## Table of effective electron mass, minimum direct gap, volume per atom and density for crystals of four elements

The table lists the effective electron mass, minimum direct gap, volume per atom and density of 7 crystals of four elements, calculated with PBEsol in GPAW.

```
crystal             electron mass (mₑ)  minimum direct gap (eV)  volume per atom (Å³)  density (g/cm³)
Na2ZnSnO4 (C222_1)                 0.3                     1.74                 14.93              4.1
ZrHfTi2O8 (P422)                   3.0                     3.04                 10.35              6.6
Li2AlInSe4 (I-4)                   0.3                     2.16                 24.48              4.0
Mg2PbSe2S (Cmc2_1)                 0.8                     2.31                 27.96              4.4
CsRbMg2F6 (P4/mmm)                 0.4                     7.04                 14.02              4.5
Ca2ZrPbO6 (Fm-3m)                  0.4                     2.97                 14.12              5.6
HfSi2GeO8 (C2/m)                   0.4                     3.12                  9.44              6.4
```

In general, the density is lower where the volume per atom is larger. ZrHfTi2O8 has a larger volume per atom than HfSi2GeO8, 10.35 Å³ against 9.44 Å³. Its density is nevertheless higher, 6.6 g/cm³ against 6.4 g/cm³. ZrHfTi2O8 has the larger volume per atom, yet it is the denser of the two. Its atoms are heavier on average, with a mean atomic mass of 41.1 u against 36.3 u for HfSi2GeO8. Density is mean atomic mass divided by volume per atom. The heavier atoms therefore account for the difference. The mean density is 5.7 g/cm³ for the 4 crystals that contain oxygen and 4.3 g/cm³ for the others. The values of density span from 6.6 g/cm³ for ZrHfTi2O8 down to 4.0 g/cm³ for Li2AlInSe4. With a volume per atom of 14.02 Å³, CsRbMg2F6 is close to Ca2ZrPbO6 at 14.12 Å³. The density of CsRbMg2F6, 4.5 g/cm³, differs clearly from the 5.6 g/cm³ of Ca2ZrPbO6.